# Results for crystals that contain magnesium: band gaps

For 13 crystals that contain magnesium, I calculated the band gaps with PBEsol in GPAW, and the results are in the table below. For the geometries, I used structures relaxed with PBE. As for the mean atomic mass, that is taken from the formula rather than calculated.

| crystal | mean atomic mass (u) | band gap (eV) |
|---|---|---|
| MgZn3O4 (I-42m) | 36 | 1.189 |
| Na2MgSnSe4 (C2/m) | 63 | 0.252 |
| MgBeSe2 (P6_3mc) | 48 | 2.502 |
| MgSnO3 (R-3) | 38 | 2.503 |
| MgPbSe2 (P3m1) | 97 | 0.974 |
| Mg2NbAlS6 (R3) | 36 | 0.834 |
| MgTe (zinc blende) | 76 | 2.223 |
| MgZn3Te4 (P-43m) | 91 | 1.157 |
| BaSrMgReO6 (F-43m) | 53 | 0.000 |
| Mg4SO3 (Pm-3m) | 22 | 3.507 |
| Mg10Al3In (Cm) | 31 | 0.000 |
| MgAuP (Pnma) | 84 | 0.000 |
| LiMgP (Pnma) | 21 | 0.513 |

Between the mean atomic mass and the band gap there is no clear connection in these results. The band gaps here come from PBEsol, which usually gives smaller values than measurements do.